The table below lists the density and density of states near the Fermi level of 18 crystals of space group P2/m. All values were calculated with LDA in CP2K.

| crystal | density (g/cm³) | DOS within 0.2 eV of the Fermi level (states/eV per atom) |
|---|---|---|
| Fe5Co2Ni3 | 9.04 | 0.883 |
| MoSnTe4 | 7.23 | 0.622 |
| NiSbTe4 | 7.36 | 0.592 |
| MoSnSe4 | 6.62 | 0.525 |
| TiMoS4 | 4.34 | 0.517 |
| VSbSe4 | 6.13 | 0.494 |
| AlNiCu2 | 7.82 | 0.430 |
| ZrTiTe4 | 6.66 | 0.363 |
| AlAg | 7.09 | 0.322 |
| AlCu | 5.89 | 0.316 |
| InSbTe3 | 6.78 | 0.309 |
| Al3Cu2Ag | 6.33 | 0.305 |
| TiSnSe4 | 5.87 | 0.297 |
| Al3Ni2Ag | 6.61 | 0.296 |
| Sc4CCl4O | 3.55 | 0.278 |
| ZrSnSe4 | 5.95 | 0.251 |
| TiSnS4 | 4.18 | 0.188 |
| Al4Te3Se3 | 5.04 | 0.176 |

In general, the density of states near the Fermi level tends to be higher where the density is higher. This is a tendency, not a strict rule. The trend does not hold everywhere. Compared with TiMoS4, Al3Ni2Ag has a higher density (6.61 g/cm³ against 4.34 g/cm³), but its density of states near the Fermi level is lower (0.296 states/eV per atom against 0.517 states/eV per atom). A further exception is found for InSbTe3 and VSbSe4. The higher density is held by InSbTe3 (6.78 g/cm³ against 6.13 g/cm³), yet its density of states near the Fermi level is lower: 0.309 states/eV per atom compared with 0.494 states/eV per atom for VSbSe4. For Fe5Co2Ni3, the density is highest in the table, at 9.04 g/cm³. For Sc4CCl4O, it is lowest, at 3.55 g/cm³. For the 4 crystals that contain nickel, the density averages 7.71 g/cm³. The remaining crystals average 5.83 g/cm³. MoSnTe4 and AlAg have nearly the same density, 7.23 g/cm³ and 7.09 g/cm³, but clearly different values of density of states near the Fermi level: 0.622 states/eV per atom for MoSnTe4 and 0.322 states/eV per atom for AlAg.